Volume per atom and density in a set of crystals that contain nickel

In the following table I have gathered the volume per atom and density of 8 crystals that contain nickel, which were obtained from r2SCAN calculations carried out in VASP 6.6.1.

```
crystal	structure	volume per atom (Å³)	density (g/cm³)
Co2Ni	Cm	10.60	9.219
Al3Ni4Pt	Im-3m	12.11	8.756
Ni3PtSi4	Cmc2_1	12.76	7.867
Ni3PdSi3Ge	Pm	13.00	7.014
K2NiF6	Fm-3m	14.32	3.233
NiS2	Pa-3	14.58	4.662
NiSe2	Pnnm	17.85	6.717
NiSb	P6_3/mmc	20.77	7.213
```

The density and the volume per atom appear to be inversely linked, since a higher density generally comes with a smaller volume per atom in this set. NiSb does not follow this trend, however: its density is higher than that of K2NiF6 (7.213 g/cm³ against 3.233 g/cm³), yet its volume per atom, 20.77 Å³, is larger than the 14.32 Å³ of K2NiF6. Density is the mean atomic mass divided by the volume per atom, so a larger volume per atom can be offset by heavier atoms. This is what happens for NiSb: its average atomic mass is 90.23 u, compared with 27.88 u for K2NiF6, which makes it the denser of the two even though its atoms take up more room.